# Computed Poisson's ratio, transverse speed of sound and shear modulus of crystals that contain hafnium

This table gives calculated values of the Poisson's ratio, transverse speed of sound and shear modulus for 7 crystals that contain hafnium. All values come from PET-OMat-S calculations run in UPET.

| crystal | Poisson's ratio | transverse speed of sound (km/s) | shear modulus (GPa) |
|---|---|---|---|
| HfTiTaAl9 (Fmm2) | 0.203 | 3.918 | 84.5 |
| Hf2VC3 (P2_1/m) | 0.217 | 3.969 | 170.6 |
| LaHfN2 (P4/mmm) | 0.257 | 3.260 | 101.6 |
| HfVN2 (P-6) | 0.283 | 3.588 | 125.1 |
| HfSi2C3 (P3m1) | 0.311 | 3.503 | 74.4 |
| ZrHfSi3 (Cc) | 0.316 | 2.795 | 55.5 |
| HfTiV2Mo8 (Pmm2) | 0.386 | 2.281 | 46.7 |

On the whole, the transverse speed of sound rises with the shear modulus: where the shear modulus is higher, the transverse speed of sound is mostly higher too. LaHfN2 and HfTiTaAl9 go against this tendency. The shear modulus is 101.6 GPa for LaHfN2 and 84.5 GPa for HfTiTaAl9, so it is higher for LaHfN2, but the transverse speed of sound of LaHfN2 is lower: 3.260 km/s compared with 3.918 km/s. The shear modulus ranges from 46.7 GPa for HfTiV2Mo8 to 170.6 GPa for Hf2VC3.